**Density of states near the Fermi level, work function and surface energy for a set of films that contain molybdenum**

The table lists density of states near the Fermi level, work function and surface energy for 10 films that contain molybdenum. All values were calculated with LDA in Quantum ESPRESSO.

| crystal | crystal structure | film | DOS within 0.2 eV of the Fermi level (states/eV per atom) | work function (eV) | surface energy (J/m²) |
|---|---|---|---|---|---|
| VMoN2(11-20) | P6_3/mmc | 4.2 Å | 0.8 | 4.249 | 3.21 |
| WMoSi4(110) | P4/mmm | 4.5 Å | 0.7 | 4.663 | 2.51 |
| Mo2N(10-11) | R-3m | 9.8 Å | 0.7 | 4.327 | 2.80 |
| NbWMo(010) | Fmm2 | 11.2 Å | 0.8 | 4.837 | 3.19 |
| IrMo(11-20) | WC type | 5.5 Å | 1.1 | 4.812 | 3.47 |
| TiTaWMo(010) | Cmm2 | 4.5 Å | 1.1 | 4.893 | 2.83 |
| TiMoSi4(110) | F222 | 4.0 Å | 0.6 | 4.535 | 2.25 |
| Nb2W2Mo(100) | C2/m | 19.4 Å | 0.6 | 3.892 | 3.10 |
| Ru3Mo(0001) | P6_3/mmc | 6.4 Å | 1.2 | 5.200 | 3.04 |
| Ni3Mo(100) | Pmmn | 4.1 Å | 0.8 | 5.345 | 2.69 |

The work function ranges from 3.892 eV for Nb2W2Mo(100) to 5.345 eV for Ni3Mo(100). A larger work function mostly goes with a higher density of states near the Fermi level here. Compare WMoSi4(110) (work function 4.663 eV, density of states near the Fermi level 0.7 states/eV per atom) with VMoN2(11-20) (work function 4.249 eV, density of states near the Fermi level 0.8 states/eV per atom). WMoSi4(110) has the larger work function, yet the lower density of states near the Fermi level. With almost equal work function, 4.837 eV for NbWMo(010) and 4.812 eV for IrMo(11-20), the two still differ clearly in density of states near the Fermi level (0.8 states/eV per atom and 1.1 states/eV per atom).